This table holds calculated formation energy, density and volume per atom for 10 crystals that contain indium. The calculations used PBEsol and were run in the unnamed plane-wave code. Mean atomic masses are given from the formula and are not calculation results.

| crystal | formation energy (eV/atom) | mean atomic mass (u) | density (g/cm³) | volume per atom (Å³) |
|---|---|---|---|---|
| Sc4Al3InN8 (P2/m) | -1.3741 | 30.48 | 4.88 | 10.4 |
| ScGa2InO6 (Imm2) | -2.2657 | 39.52 | 5.82 | 11.3 |
| Y2GaInO6 (R3) | -2.6397 | 45.83 | 6.03 | 12.6 |
| InCu4Sn (F-43m) | -0.0042 | 81.29 | 9.11 | 14.8 |
| ScIn5N6 (P31m) | -0.2814 | 58.59 | 6.38 | 15.2 |
| In2Co2Au (P3m1) | 0.0928 | 108.90 | 10.93 | 16.5 |
| InCo4AuSe8 (F-43m) | -0.3212 | 84.23 | 7.36 | 19.0 |
| InCuSeS (P1) | -0.4311 | 72.35 | 5.37 | 22.4 |
| InSbAsN (R3m) | 0.3188 | 81.38 | 5.53 | 24.4 |
| Ga3In2Sb5 (R3m) | -0.0822 | 104.76 | 5.62 | 31.0 |

Ga3In2Sb5 has the largest volume per atom in the table, at 31.0 Å³. Sc4Al3InN8 has the smallest, at 10.4 Å³. Where the volume per atom is larger, the mean atomic mass is mostly higher too. The tendency does not hold for InSbAsN and In2Co2Au. Here InSbAsN has the larger volume per atom, 24.4 Å³ against 16.5 Å³, but a lower mean atomic mass, 81.38 u against 108.90 u. Averaged over the 3 crystals that contain scandium, the volume per atom is 12.3 Å³. Over the remaining crystals it is 20.1 Å³.

The calculations say nothing about whether each crystal can be made. Some of them exist only on paper.